A survey of crystals that contain aluminium: computed Young's modulus, volume per atom and bulk modulus

The table below collects the Young's modulus, volume per atom and bulk modulus of 12 crystals that contain aluminium, all of which were calculated at the SevenNet-0 level with SevenNet.

| crystal | Young's modulus (GPa) | volume per atom (Å³) | bulk modulus (GPa) |
|---|---|---|---|
| ZnAl3 (P6_3/mmc) | 38.93 | 16.3 | 64.5 |
| AlGa3InAs5 (Imm2) | 63.55 | 24.8 | 54.9 |
| Li3AlGa2S6 (C2/m) | 73.54 | 16.6 | 51.7 |
| Al4CoNiIr2 (Cmmm) | 111.82 | 12.8 | 210.8 |
| AlGaIn2Cd2O8 (C2/m) | 127.63 | 12.9 | 141.4 |
| Al2GeSnO6 (R3) | 170.40 | 10.5 | 157.8 |
| AlGa3In4N8 (Pm) | 171.77 | 13.7 | 149.9 |
| Lu2ScAlO6 (R3) | 201.23 | 11.7 | 159.6 |
| Ba2TaAlO6 (Fm-3m) | 206.90 | 13.1 | 155.3 |
| Al2Ga2SiO8 (Cm) | 216.73 | 10.3 | 167.4 |
| MgAl2O4 (R3m) | 238.23 | 9.7 | 176.7 |
| AlC2N (P222_1) | 258.88 | 8.2 | 277.3 |

The data suggest that the volume per atom is generally smaller in crystals whose bulk modulus is higher. A counterexample is provided by Al4CoNiIr2, whose bulk modulus is higher than that of Al2GeSnO6 (210.8 GPa against 157.8 GPa) while its volume per atom is larger (12.8 Å³ against 10.5 Å³). At one end of the range of volumes per atom stands AlGa3InAs5 with 24.8 Å³, at the other AlC2N with 8.2 Å³. For the 3 crystals that contain indium, the mean volume per atom comes to 17.1 Å³, and for the remaining crystals to 12.1 Å³.